Minimum direct gaps of crystals of space group P3m1

Below you will find 20 crystals of space group P3m1, together with their minimum direct gaps. These numbers were calculated using CP2K and optB88-vdW. Before these calculations, the crystal structures were relaxed with a different method, PBE+D3(BJ). Bear in mind that the mean atomic mass needs no calculation of this kind, since it comes straight from the formula.

```
crystal      minimum direct gap (eV)  mean atomic mass (u)
W4TeSe7                         1.16                 118.0
WMoTe2Se2                       1.19                 115.5
ZrHfSnSe6                       0.94                  95.8
W2Mo2Se7S                       0.77                  95.4
W4Se3S5                         0.86                  94.4
Pt2SeS3                         0.82                  94.2
PtSnSe2S2                       1.03                  89.3
Sn2Se3S                         0.92                  84.4
Mo4Te2Se3S3                     0.44                  81.0
Mo4Se7S                         0.97                  80.7
PtSnS4                          1.34                  73.7
HfSnS4                          1.65                  70.9
Sn2SeS3                         1.04                  68.8
Sn3SeS5                         1.13                  66.2
ZrHfSnS6                        1.52                  64.5
Mo2SeS3                         1.32                  61.2
Ga4SeS3                         1.24                  56.8
ZrSnS4                          1.56                  56.4
Al4SeS3                         2.47                  35.4
AlBN2                           1.62                  16.5
```

The minimum direct gap ranges from 0.44 eV for Mo4Te2Se3S3 up to 2.47 eV for Al4SeS3. There is a tendency here: the larger the minimum direct gap, the lower the mean atomic mass. It does not hold for every pair. Compare W4TeSe7 with Mo4Te2Se3S3. Although W4TeSe7 has the larger minimum direct gap of the two (1.16 eV and 0.44 eV), its mean atomic mass of 118.0 u is higher than the 81.0 u of Mo4Te2Se3S3.